# Table: volume per atom and Debye temperature of crystals of space group I-4

This entry records the volume per atom and Debye temperature of 11 crystals of space group I-4. The values came from MACE-MPA-0 calculations run in MACE.

| crystal | volume per atom (Å³) | elastic Debye temperature (K) |
|---|---|---|
| ScTaGe2O8 | 10.34 | 525.3 |
| AlPSe4 | 28.08 | 186.2 |
| Ta5Nb5Si6 | 15.98 | 481.8 |
| In2CdSe4 | 30.61 | 171.7 |
| HfGe2SnO8 | 10.64 | 472.6 |
| GaPO4 | 16.02 | 350.5 |
| Ag2ReTcO8 | 15.28 | 157.0 |
| GeSnS4 | 27.29 | 202.3 |
| Al4AsP3O16 | 16.59 | 404.6 |
| BeAg2SnSe4 | 25.04 | 197.8 |
| YNbGe2O8 | 11.03 | 524.9 |

The highest Debye temperature in the table was found for ScTaGe2O8, at 525.3 K. The lowest Debye temperature was that of Ag2ReTcO8, at 157.0 K. Crystals with a larger volume per atom mostly had a lower Debye temperature. GeSnS4 and Ag2ReTcO8 were one exception. Although GeSnS4 had the larger volume per atom (27.29 Å³, against 15.28 Å³ for Ag2ReTcO8), its Debye temperature of 202.3 K was higher than the 157.0 K of Ag2ReTcO8.